### Calculated electron affinity, ionisation energy and minimum direct gap of films that contain silicon

The table lists the electron affinity, ionisation energy and minimum direct gap of 12 films that contain silicon, calculated with r2SCAN in VASP. The calculations used structures relaxed at the PBEsol level.

| crystal | crystal structure | film | electron affinity (eV) | ionisation energy (eV) | minimum direct gap (eV) |
|---|---|---|---|---|---|
| ZrSiO4(110) | – | 9 Å, O at the surface | 3.37 | 8.19 | 4.94 |
| SnSiO4(010) | Pc | 10.7 Å | 5.04 | 8.35 | 3.46 |
| SiC(110) | zinc blende | 4.6 Å, H-capped | 2.37 | 5.45 | 3.29 |
| SiGe2(11-20) | P3m1 | 4.0 Å, H-capped | 2.73 | 5.12 | 2.40 |
| Si3Ge(11-20) | P3m1 | 7.7 Å, H-capped | 3.07 | 5.00 | 2.32 |
| SiGe2Sn(11-20) | R3m | 4.1 Å, H-capped | 2.94 | 5.12 | 2.26 |
| MgSiN2(11-20) | P3m1 | 9.3 Å | 2.70 | 4.85 | 2.15 |
| SiGeSn(100) | Imm2 | 6.2 Å, H-capped | 3.31 | 4.76 | 1.46 |
| Si2Sn(010) | Imm2 | 6.1 Å, H-capped | 3.66 | 4.96 | 1.30 |
| SiGe(001) | C2/m | 20.1 Å, H-capped | 3.77 | 4.75 | 1.21 |
| Si3GeC2(100) | Imm2 | 8.0 Å | 5.00 | 5.37 | 0.49 |
| NaAlSi(100) | – | 8 Å, Al at the surface | 3.19 | 3.38 | 0.34 |

In most cases the minimum direct gap is larger where the ionisation energy is higher. Si3GeC2(100) deviates from this trend: its ionisation energy (5.37 eV) exceeds that of MgSiN2(11-20) (4.85 eV), yet its minimum direct gap (0.49 eV) is smaller than that of MgSiN2(11-20) (2.15 eV).

SnSiO4(010) has the highest ionisation energy in the table (8.35 eV), and NaAlSi(100) has the lowest ionisation energy (3.38 eV). SiC(110) and Si3GeC2(100) have nearly equal ionisation energy (5.45 eV and 5.37 eV) but clearly different minimum direct gap (3.29 eV and 0.49 eV).